**The change in volume per atom and distance to the site's neighbours of point defects in crystals that contain indium**

Below are calculated values for 14 point defects in crystals that contain indium. The table gives the change in volume per atom and distance to the site's neighbours, computed with rVV10 in the unnamed plane-wave code.

| crystal | crystal structure | defect | change in volume (%) | mean distance to neighbours (Å) |
|---|---|---|---|---|
| InSiTe3 | P-31m | S-doped, cell of 30 atoms | -1.5 | 2.15 |
| Zn2In2S5 | R3m | Ga-doped, cell of 36 atoms | 1.3 | 2.40 |
| In2SeS | R3m | P-doped, cell of 32 atoms | -0.1 | 2.55 |
| In3Te4 | R-3m | P-doped, cell of 28 atoms | -1.8 | 2.61 |
| GaInSeS | P-6m2 | Sb-doped, cell of 32 atoms | 1.4 | 2.62 |
| InSbTe2S | R3m | P-doped, cell of 35 atoms | -1.5 | 2.65 |
| AlGa5In2Se8 | P3m1 | Hg-doped, cell of 64 atoms | 0.0 | 2.68 |
| In2Te3 | R-3m | Re-doped, cell of 35 atoms | -0.2 | 2.74 |
| InGe2SbTe5 | P3m1 | Al-doped, cell of 36 atoms | -0.6 | 2.78 |
| InSe | P-6m2 | 25% Y | 3.2 | 2.89 |
| Ga3InTeS3 | P3m1 | Pb-doped, cell of 32 atoms | 2.6 | 2.98 |
| ScInTe3 | Cmc2_1 | Bi-doped, cell of 30 atoms | -0.5 | 2.99 |
| InCl | Cmcm | 12.5% Cd | -3.0 | 3.01 |
| HfIn2Se3 | P2_1/m | Pb-doped, cell of 24 atoms | -0.1 | 3.26 |

In this table, the distance to the site's neighbours and the change in volume per atom show no clear relation. The distance to the site's neighbours of P-doped In3Te4 is 2.61 Å, close to the 2.62 Å of Sb-doped GaInSeS. The change in volume per atom, however, is -1.8 % for P-doped In3Te4 and 1.4 % for Sb-doped GaInSeS. The change in volume per atom ranges from -3.0 % for InCl with 12.5% Cd to 3.2 % for InSe with 25% Y.